We report the effective electron mass and band gap of 11 crystals of space group P4/mmm. The values were obtained from r2SCAN calculations in Quantum ESPRESSO 7.5. Structural relaxation was carried out earlier with a separate method, PBEsol. The calculations do not provide the mean atomic mass. It is obtained from the formula of each crystal.

```
crystal    mean atomic mass (u)  electron mass (mₑ)  band gap (eV)
RbLiI2                    86.55                0.37          3.980
RbLiMgF4                  27.53                0.58          6.365
CaHfSO2                   56.53                0.43          2.481
YH2F                      27.48                0.75          2.962
NaLaTi2O6                 35.36                0.64          2.512
NaAgF2                    42.21                0.47          0.959
KN3                       20.28                0.70          3.994
RbN3                      31.87                0.63          4.169
CsRbMg2F6                 38.10                0.45          8.165
CsN3                      43.73                0.69          4.206
BaHfSO2                   75.98                0.40          2.351
```

In most cases, the crystals with the larger effective electron mass have the lower mean atomic mass. A departure from this pattern appears for CsN3 and RbLiMgF4. The effective electron mass is larger for CsN3 (0.69 mₑ) than for RbLiMgF4 (0.58 mₑ), yet the mean atomic mass is higher for CsN3 (43.73 u) than for RbLiMgF4 (27.53 u). The 3 crystals that contain nitrogen have a mean effective electron mass of 0.67 mₑ, compared with 0.51 mₑ for the others. Calculations of this kind do not show whether all of these crystals can be made. Some of them exist only on paper.